The table below lists surface energy and minimum direct gap for 10 films with (11-20) faces that contain antimony. All values were calculated with PBEsol in VASP 6.6.1.

| crystal | crystal structure | film | surface energy (J/m²) | minimum direct gap (eV) |
|---|---|---|---|---|
| Li2NbSbO6(11-20) | R-3 | 10.3 Å | 1.279 | 2.24 |
| Al3Ga2Sb5(11-20) | R3m | 8.7 Å | 0.593 | 1.08 |
| CaZnCdSb2(11-20) | P3m1 | 6.8 Å | 0.552 | 0.54 |
| InAlSb2(11-20) | R3m | 11.2 Å | 0.515 | 0.74 |
| Al2GaInSb4(11-20) | R3m | 4.4 Å | 0.465 | 1.34 |
| Ga2SbP(11-20) | P3m1 | 4.1 Å | 0.438 | 1.50 |
| AlGa2InSb4(11-20) | P3m1 | 4.4 Å | 0.426 | 1.33 |
| AlIn4Sb5(11-20) | R3m | 4.6 Å | 0.396 | 1.32 |
| AlIn2Sb2P(11-20) | P3m1 | 4.4 Å | 0.347 | 1.49 |
| GaInSbN(11-20) | P3m1 | 3.9 Å | 0.248 | 1.37 |

Knowing the surface energy of a crystal here tells you little about its minimum direct gap. The minimum direct gap of Li2NbSbO6(11-20) is the largest here, 2.24 eV. The minimum direct gap of CaZnCdSb2(11-20) is the smallest, 0.54 eV.